# Calculated elastic constant C11 and Young's modulus of crystals that contain calcium

Each of the 7 crystals that contain calcium in the table was calculated with PET-MAD-S 1.6 using UPET, and the columns give their elastic constant C11 and Young's modulus.

```
crystal,structure,C11 (GPa),Young's modulus (GPa)
CaBe2N2,P-3m1,307.4,330.5
CaTiO3,cubic perovskite,361.6,283.4
Ca3Ag3AsP2,P-62m,119.6,104.1
CaPd2,cubic Laves,130.5,92.3
Ca2CdSe2F2,P-4m2,117.5,75.6
Ca2Y2Bi2C,P-6m2,69.3,60.9
CaAs2C,R-3m,34.9,14.5
```

The highest Young's modulus in the table belongs to CaBe2N2 (330.5 GPa), the lowest to CaAs2C (14.5 GPa). On the whole, the Young's modulus is higher where the elastic constant C11 is higher. CaTiO3 and CaBe2N2 show that the rule can fail. The elastic constant C11 is higher for CaTiO3 (361.6 GPa) than for CaBe2N2 (307.4 GPa), whereas the Young's modulus is lower for CaTiO3 (283.4 GPa) than for CaBe2N2 (330.5 GPa).